**The maximum atomic spin moment and gap between filled and empty levels of point defects in crystals that contain barium**

This section treats 14 point defects in crystals that contain barium. The table gives their maximum atomic spin moment and gap between filled and empty levels, each computed with r2SCAN in GPAW.

| crystal | crystal structure | defect | max. spin moment of an atom (μB) | gap between filled and empty levels (eV) |
|---|---|---|---|---|
| Ba2TaBiO6 | R-3 | W-doped, cell of 40 atoms | 0.7 | 0.33 |
| Ba2SrWO6 | R-3 | W-on-Ba antisite, cell of 30 atoms | 1.4 | 0.65 |
| BaCl2 | Pnma | Cl vacancy (12-fold site), cell of 23 atoms | 0.0 | 0.87 |
| BaSnO3 | cubic perovskite | 25% Au | 0.5 | 0.73 |
| BaO | rock salt | Ba vacancy, cell of 31 atoms | 0.2 | 0.00 |
| CsBa2PI2 | P-6m2 | Te-doped, cell of 24 atoms | 0.2 | 0.00 |
| BaWO4 | I4_1/a | Cl-doped, cell of 24 atoms | 0.7 | 1.36 |
| BaIF | P4/nmm | 12.5% S | 0.5 | 1.08 |
| BaTiO3 | Amm2 | Ba vacancy, cell of 29 atoms | 0.3 | 0.00 |
| Ba2CaWO6 | I4/m | Ba vacancy, cell of 29 atoms | 0.4 | 0.27 |
| Ba2LaRuO6 | R-3 | Cl-doped, cell of 30 atoms | 2.0 | 0.00 |
| BaBrF | P4/nmm | Se-doped, cell of 24 atoms | 0.4 | 0.82 |
| Ba2BiSbCl2O4 | Amm2 | Bi-on-Ba antisite (site 2 of 2), cell of 30 atoms | 0.2 | 0.60 |
| BaI2 | P-62m | I vacancy (11-fold site), cell of 26 atoms | 0.0 | 0.11 |

Across the table, the gap between filled and empty levels and the maximum atomic spin moment vary without a recognizable pattern.